## Crystals of three elements: density and minimum direct gap

The values of density and minimum direct gap in the table come from r2SCAN calculations in VASP on 14 crystals of three elements. We derive the mean atomic mass from the formula, not from the calculations.

| crystal | structure | density (g/cm³) | mean atomic mass (u) | minimum direct gap (eV) |
|---|---|---|---|---|
| Ca4As2Se | P-6m2 | 2.494 | 56 | 0.564 |
| Al5In3Sb8 | P3m1 | 4.776 | 91 | 0.674 |
| VCuO4 | Imma | 4.572 | 30 | 0.800 |
| MgSnAs2 | I-42d | 4.402 | 73 | 0.975 |
| ZnMoN2 | P6_3/mmc | 8.007 | 47 | 1.727 |
| Nb8Ag2O21 | C2/m | 6.112 | 42 | 2.035 |
| Al2AsP | Cm | 3.067 | 40 | 2.160 |
| LaCrO3 | R-3c | 6.756 | 48 | 2.418 |
| GeClF | P4/nmm | 4.086 | 42 | 3.207 |
| Ca2OF2 | Cmmm | 3.102 | 27 | 3.807 |
| BaZrO3 | I4/m | 5.312 | 55 | 3.872 |
| LiHS | Ama2 | 1.421 | 13 | 3.974 |
| Al5InN6 | P2/m | 5.127 | 28 | 4.388 |
| Si2CO6 | C222 | 2.626 | 18 | 6.826 |

Where the mean atomic mass is higher, the minimum direct gap is usually smaller. One exception involves BaZrO3 and VCuO4. The mean atomic mass of BaZrO3 is higher (55 u against 30 u), but its minimum direct gap is larger (3.872 eV against 0.800 eV).